Below are 17 crystals of space group Pmn2_1 that contain platinum with their lattice parameter b and lattice parameter a. I computed every value in UPET at the PET-MAD-S 1.6 level.

```
crystal,b (Å),a (Å)
NiPtSi2,5.40,3.461
TaPtSi2,5.68,3.497
PtIrSi2,5.45,3.523
Pt2SiSn,6.39,3.546
PdPtSiGe,5.70,3.567
NiPtGe2,5.44,3.644
PdPtGe2,5.73,3.676
PtIrGe2,5.54,3.705
TiPtGe2,5.70,3.718
AlNiPtAs,5.61,3.725
HfPtGe2,5.89,3.820
GaPt2Sb,6.07,3.831
CoPtW2P2,5.77,3.961
ZrPtGe2,6.31,4.032
HfPtSi2,5.66,4.062
ZrPtSi2,5.66,4.065
Al2NiPt,5.19,4.136
```

Of all the crystals here, Al2NiPt has the largest lattice parameter a (4.136 Å) and NiPtSi2 the smallest lattice parameter a (3.461 Å). The lattice parameter b and the lattice parameter a do not follow each other in any clear way here. Replacing one element by the next one down its group does not shift the lattice parameter a consistently in one direction: TiPtGe2 3.718 Å, ZrPtGe2 4.032 Å, HfPtGe2 3.820 Å.